### Calculated shear modulus, Debye temperature and elastic constant C12 of crystals that contain cadmium

This table contains 7 crystals that contain cadmium. Their shear modulus, Debye temperature and elastic constant C12 were not taken from experiment but calculated with SevenNet-0 in SevenNet.

| crystal | shear modulus (GPa) | elastic Debye temperature (K) | C12 (GPa) |
|---|---|---|---|
| Cd2TeSe (P3m1) | 9 | 137 | 30.9 |
| ZnCd4Te4Se (R3m) | 10 | 143 | 28.0 |
| Cd5S4O (I-4m2) | 15 | 205 | 40.5 |
| CaZn6CdS8 (P-42m) | 21 | 281 | 53.6 |
| KCdF3 (cubic perovskite) | 20 | 290 | 29.0 |
| ScAlCd4O7 (P6_3/mmc) | 25 | 293 | 94.2 |
| Mg2Zn5CdO8 (R3m) | 35 | 378 | 89.5 |

The shear modulus ranges from 9 GPa for Cd2TeSe to 35 GPa for Mg2Zn5CdO8. A tendency is seen for the Debye temperature to be higher where the shear modulus is higher. One deviation is found for CaZn6CdS8 and KCdF3. The shear modulus is 21 GPa for CaZn6CdS8 and 20 GPa for KCdF3, while the Debye temperature is 281 K and 290 K, so the Debye temperature of CaZn6CdS8 is lower despite its higher shear modulus. A mean shear modulus of 25 GPa is obtained for the 3 crystals that contain oxygen, compared with 15 GPa for the others.